## Films that contain germanium: surface energy relative to the bulk and H2 and electron affinity

Below are the surface energy relative to the bulk and H2 and electron affinity of 9 films that contain germanium. The values are results of r2SCAN calculations carried out with VASP 6.6.1.

```
crystal	crystal structure	film	surface energy against bulk and H2 (J/m²)	electron affinity (eV)
GeSn(10-10)	wurtzite	11.2 Å, H-capped	0.377	3.821
GeSiC2(100)	P-4m2	4.7 Å, H-capped	-0.192	1.979
Si2Ge(11-20)	P3m1	5.8 Å, H-capped	0.187	3.148
SiGe5(100)	I-4m2	4.0 Å, H-capped	0.290	2.797
SiGe4(100)	C2/m	11.5 Å, H-capped	0.469	3.439
SiGe(110)	zinc blende	7.9 Å, H-capped	0.230	3.220
SiGe2Sn(110)	I-42d	6.3 Å, H-capped	0.331	3.201
Si4GeSn(010)	Imm2	6.0 Å, H-capped	0.146	3.091
SiGe3(11-20)	R3m	4.0 Å, H-capped	0.270	2.714
```

A larger electron affinity usually goes together with a higher surface energy relative to the bulk and H2 in this table. One exception is Si2Ge(11-20). Its electron affinity is larger than that of SiGe5(100) (3.148 eV against 2.797 eV), but its surface energy relative to the bulk and H2, 0.187 J/m², is lower than that of SiGe5(100), 0.290 J/m².

Si4GeSn(010) and SiGe3(11-20) also deviate from the trend: Si4GeSn(010) has the larger electron affinity (3.091 eV against 2.714 eV), but its surface energy relative to the bulk and H2 is lower (0.146 J/m² against 0.270 J/m²). GeSn(10-10) has the largest electron affinity (3.821 eV) and GeSiC2(100) the smallest (1.979 eV).